The table lists the surface energy and mean nearest-neighbour distance of 15 films with (100) faces, calculated with MACE-MPA-0 in MACE.

```
crystal         crystal structure    film  surface energy (J/m²)  mean nearest-neighbour distance (Å)
LaNbSi2O8(100)              I-4m2   3.4 Å                  0.704                                 1.74
TaAlO4(100)                 I-4m2   5.7 Å                  0.983                                 1.86
AlGaO3(100)                  C2/m  17.7 Å                  0.632                                 1.86
LaNi2B2C(100)              I4/mmm   5.6 Å                  1.566                                 1.87
GaAlN2(100)                Pmn2_1   9.4 Å                  1.814                                 1.88
TeO2(100)              P2_12_12_1   6.4 Å                  0.421                                 1.90
LiGaS2(100)                Pna2_1   9.8 Å                  0.480                                 2.27
GaNi7P2(100)               I4/mmm   5.4 Å                  1.755                                 2.28
Co4Ni(100)                   C2/m   7.1 Å                  2.492                                 2.41
CaNi2Si2(100)              I4/mmm   5.9 Å                  1.272                                 2.42
CdHg4S5(100)                I-4m2   6.4 Å                  0.226                                 2.54
In3AsP2(100)                I-4m2   8.5 Å                  0.516                                 2.56
NbWMo(100)                   Fmm2   4.8 Å                  3.095                                 2.64
BaPdSiGe2(100)               I4mm   9.0 Å                  0.619                                 2.70
BaSrBi(100)                  Imm2  10.3 Å                  0.276                                 3.51
```

In this table the mean nearest-neighbour distance and the surface energy show no clear relation. The mean surface energy is 1.771 J/m² over the 4 crystals that contain nickel and 0.888 J/m² over the remainder. The highest surface energy belongs to NbWMo(100) (3.095 J/m²) and the lowest to CdHg4S5(100) (0.226 J/m²).